The table below lists the electron affinity, ionisation energy and band gap of 6 films that contain tin, calculated with LDA in Quantum ESPRESSO. Geometries were taken from a previous relaxation with r2SCAN.

| crystal | crystal structure | film | electron affinity (eV) | ionisation energy (eV) | band gap (eV) |
|---|---|---|---|---|---|
| GeSnTeSe(11-20) | R3m | 10.5 Å | 4.4 | 4.9 | 0.54 |
| SnO2(110) | rutile | 13.5 Å | 7.0 | 7.8 | 0.89 |
| Si3Sn(11-20) | P3m1 | 8.0 Å, H-capped | 3.5 | 4.9 | 1.40 |
| SiSn(11-20) | wurtzite | 8.5 Å, H-capped | 3.5 | 4.9 | 1.40 |
| SnC(110) | zinc blende | 8.9 Å, H-capped | 2.9 | 4.7 | 1.75 |
| SnSiO4(010) | P2_12_12 | 9.8 Å | 5.5 | 7.4 | 1.87 |

The highest ionisation energy in the table is found for SnO2(110) (7.8 eV), and the lowest ionisation energy for SnC(110) (4.7 eV). A higher ionisation energy mostly goes together with a larger electron affinity in this table.